# Crystals that contain barium: formation energy, bulk modulus, Young's modulus and transverse speed of sound

Here we collect 14 crystals that contain barium. For each one the table gives the formation energy, bulk modulus, Young's modulus and transverse speed of sound, calculated with PBEsol using the unnamed plane-wave code.

```
crystal                    formation energy (eV/atom)  bulk modulus (GPa)  Young's modulus (GPa)  transverse speed of sound (km/s)
BaW2Se6 (C2/m)                                  -0.61               39.77                   39.4                               1.5
BaInIO2 (Cmcm)                                  -1.90               34.04                   43.1                               1.8
BaAgBi (P6_3/mmc)                               -0.68               39.57                   61.5                               1.8
BaSr2CaSb2O (I4mm)                              -1.61               38.02                   58.9                               2.2
Ba2TaBiO6 (C2/m)                                -2.62              134.31                  122.0                               2.4
BaMgGa3 (I-4m2)                                 -0.42               47.64                   80.6                               2.5
BaSrO2 (P-3m1)                                  -2.65               82.48                   98.3                               2.5
BaYSe2F (P4/mmm)                                -2.55               60.23                   83.6                               2.5
Ba3AlO5 (I4/mcm)                                -2.66               78.22                   98.0                               2.6
Ba2Cu3O5 (Cmmm)                                 -1.47              104.69                  122.7                               2.8
BaAl3Cu (I4mm)                                  -0.23               62.08                   91.7                               2.9
BaZrO3 (cubic perovskite)                       -3.38              163.05                  245.0                               3.9
Ba2CaTi3O9 (P-3m1)                              -3.20              183.01                  276.1                               4.5
BaNaTi2O6 (P4/mmm)                              -2.75              168.93                  248.7                               4.5
```

If you compare pairs of crystals, the one with the higher Young's modulus mostly has the lower formation energy. Not every pair follows this. For BaAl3Cu the Young's modulus is 91.7 GPa and the formation energy is -0.23 eV/atom. For BaInIO2 they are 43.1 GPa and -1.90 eV/atom. So the higher Young's modulus here comes with the higher formation energy.

The 9 crystals that contain oxygen have a mean formation energy of -2.47 eV/atom. For the others the mean is -0.90 eV/atom. The formation energy ranges from -3.38 eV/atom for BaZrO3 up to -0.23 eV/atom for BaAl3Cu.